### Refractive index, minimum optical phonon frequency and minimum direct gap of crystals of space group R3m: calculated values

Below are the refractive index, minimum optical phonon frequency and minimum direct gap of 6 crystals of space group R3m, all calculated with PBEsol using VASP.

```
crystal    long-wavelength refractive index  min. optical phonon at Γ (cm⁻¹)  minimum direct gap (eV)
ZnAlAsSe                               2.91                            61.84                     1.33
Zn3CdSeS3                              2.55                            60.61                     1.43
NaAgIBr                                2.15                            43.60                     1.90
ScCdPS                                 2.71                            43.26                     2.05
NaAgCl2                                1.72                            23.74                     1.94
BaSrHf2O6                              2.14                          -129.52                     3.62
```

At the top of the minimum direct gap range is BaSrHf2O6 with 3.62 eV, and at the bottom is ZnAlAsSe with 1.33 eV. Crystals with a larger minimum direct gap mostly have a lower minimum optical phonon frequency. ScCdPS does not follow this: its minimum direct gap is larger than that of NaAgCl2 (2.05 eV against 1.94 eV), yet its minimum optical phonon frequency is higher (43.26 cm⁻¹ against 23.74 cm⁻¹).

In the phonon table, I list imaginary frequencies as negative numbers. A negative entry therefore means that the structure is not stable in this form. Whether each of these crystals can actually be made is not something these calculations show, and some exist only on paper.